Crystals of space group P-6m2: Young's modulus, elastic constant C13 and elastic constant C33

The Young's modulus, elastic constant C13 and elastic constant C33 of 14 crystals of space group P-6m2 are given in the table. All of them were obtained from calculations with PBEsol in Quantum ESPRESSO.

```
crystal    Young's modulus (GPa)  C13 (GPa)  C33 (GPa)
KSr2AsBr2                  35.00       11.3         51
RbBa2PCl2                  31.58       11.8         47
Y2Se2S                     42.70       13.1        150
BaLiAs                     60.34       14.1         81
SiSn                       92.84       25.3        138
Ca3SeS2                    87.71       30.0        123
YHSe                      168.17       38.9        192
Al3Ag                      94.27       71.0        138
MgTiIn2N4                 136.51       92.3        193
AlGaIn2O6                 218.34      135.6        299
TaNbC2                    333.12      142.5        759
TaVN2                     616.90      147.7        889
HfMoN2                    488.56      174.9        671
VMo3N4                    540.35      214.3        824
```

The Young's modulus and the elastic constant C33 mostly move together in this table, with a higher Young's modulus usually meaning a higher elastic constant C33. Compare Ca3SeS2 with Y2Se2S: the Young's modulus is 87.71 GPa for Ca3SeS2 and 42.70 GPa for Y2Se2S, so Ca3SeS2 has the higher Young's modulus. Even so, its elastic constant C33 of 123 GPa is lower than the 150 GPa of Y2Se2S. The elastic constant C33 is highest for TaVN2 (889 GPa) and lowest for RbBa2PCl2 (47 GPa).